Below are ionisation energy and minimum direct gap for 11 films that contain oxygen, as obtained from calculations with PBEsol in SIESTA.

| crystal | crystal structure | film | ionisation energy (eV) | minimum direct gap (eV) |
|---|---|---|---|---|
| ZnCdO2(11-20) | P3m1 | 10.1 Å | 5.58 | 0.761 |
| Al4GeO8(001) | C2/m | 7.6 Å | 6.74 | 1.724 |
| AlInO3(11-20) | R3c | 10.3 Å | 6.64 | 1.837 |
| Li2NbSbO6(11-20) | R-3 | 10.3 Å | 7.17 | 2.109 |
| BaHfAg2O4(010) | C2/m | 6.8 Å | 4.69 | 2.220 |
| TiO2(110) | C2/m | 10.7 Å | 7.17 | 2.788 |
| MgO(11-20) | wurtzite | 5.0 Å | 5.17 | 2.848 |
| ZrTiO4(010) | Pc | 14.9 Å | 6.98 | 2.989 |
| LaYO3(11-20) | P3m1 | 5.7 Å | 3.70 | 3.346 |
| LuNbO4(001) | P2/c | 7.8 Å | 7.16 | 3.413 |
| SiO2(001) | P4_12_12 | 5.3 Å | 7.89 | 3.437 |

The ionisation energy ranges from 3.70 eV for LaYO3(11-20) to 7.89 eV for SiO2(001). Within this set, ionisation energy does not follow minimum direct gap in any clear way.